**Computed values of mean nearest-neighbour distance and density for crystals of space group C2 that contain oxygen**

In the following table I have gathered the mean nearest-neighbour distance and density of 9 crystals of space group C2 that contain oxygen, which were obtained from PBE calculations carried out in VASP.

```
crystal     mean nearest-neighbour distance (Å)  density (g/cm³)
Ti3Sn3S2O2                                2.260             5.41
SrZrNb2O8                                 1.958             5.38
Ti3Ge3S2O2                                2.156             4.83
Mg2WMoO8                                  1.860             4.75
Li4NbSbO6                                 2.064             4.31
BaCuB2O5                                  1.587             4.08
Ti3Si3S2O2                                2.037             3.66
Li4Al3GaO8                                1.826             2.91
Ti2SiO6                                   1.717             2.26
```

The two ends of the range of density are Ti3Sn3S2O2, with the highest density of 5.41 g/cm³, and Ti2SiO6, with the lowest density of 2.26 g/cm³. There is a tendency in the table for a higher density to go together with a larger mean nearest-neighbour distance, even if not every crystal fits it. SrZrNb2O8 does not follow this trend, however: its density is higher than that of Li4NbSbO6 (5.38 g/cm³ against 4.31 g/cm³), yet its mean nearest-neighbour distance, 1.958 Å, is smaller than the 2.064 Å of Li4NbSbO6.